For 12 crystals of space group Cmmm, we calculated the volume per atom, shear modulus and density with r2SCAN, using the unnamed plane-wave code. The results are collected in the table. Keep in mind that the mean atomic mass is given by the formula. It is not an output of the calculations.

```
crystal  volume per atom (Å³)  mean atomic mass (u)  shear modulus (GPa)  density (g/cm³)
TaNbMo2                  16.7                116.44                71.93            11.60
NbMo3                    16.2                 95.19               107.11             9.78
Ta3VC4                   10.6                 80.23               228.59            12.52
LuWO4                    12.5                 70.47                84.21             9.34
HfSnO4                   12.4                 60.20               103.39             8.09
HfGeO4                   11.0                 52.52               123.20             7.96
ZnCdO2                   14.5                 52.45                20.19             5.99
VSnO4                    10.9                 38.94               116.96             5.92
ZrGeO4                   11.1                 37.98               115.30             5.67
SnSiO4                    9.9                 35.13               140.63             5.92
TiGeO4                    9.9                 30.75               133.50             5.17
SiGeO4                    8.5                 27.45               183.19             5.35
```

Of all crystals in the table, Ta3VC4 has the highest shear modulus (228.59 GPa), and ZnCdO2 has the lowest shear modulus (20.19 GPa). In most cases, the crystals whose shear modulus is higher are those whose volume per atom is smaller. NbMo3 and LuWO4 go against this tendency. The shear modulus is 107.11 GPa for NbMo3 and 84.21 GPa for LuWO4, so it is higher for NbMo3, but the volume per atom of NbMo3 is larger: 16.2 Å³ compared with 12.5 Å³. Moving one element down its group does not shift the shear modulus in a single direction, as the series TiGeO4 133.50 GPa, ZrGeO4 115.30 GPa, HfGeO4 123.20 GPa shows.